Densities of states near the Fermi level for crystals that contain titanium

This table gives the densities of states near the Fermi level of 9 crystals that contain titanium. The values come from PBEsol calculations run in CP2K 2026.2. The structures used here come from an earlier relaxation with PBE. The column with the mean atomic mass comes from the formula alone.

| crystal | structure | DOS within 0.2 eV of the Fermi level (states/eV per atom) | mean atomic mass (u) |
|---|---|---|---|
| Zr2TiC3 | Immm | 0.2 | 44.4 |
| Y2TiMnO6 | P4/mmm | 0.3 | 37.7 |
| TiNiSi2 | Pmn2_1 | 0.4 | 40.7 |
| HfTi4N5 | I4/m | 0.4 | 44.0 |
| TiVO4 | Cmmm | 0.5 | 27.1 |
| TiTaO4 | Cmmm | 0.5 | 48.8 |
| TiNbO4 | Cmmm | 0.6 | 34.1 |
| Ti4Co5Pt | P4/mmm | 1.0 | 68.1 |
| TiNbO4 | P-4m2 | 1.0 | 34.1 |

These data show no clear dependence of the mean atomic mass on the density of states near the Fermi level. In the series TiVO4 0.5 states/eV per atom, TiNbO4 (Cmmm) 0.6 states/eV per atom, TiTaO4 0.5 states/eV per atom, only one element changes, moving down its group. The density of states near the Fermi level rises at some steps and falls at others.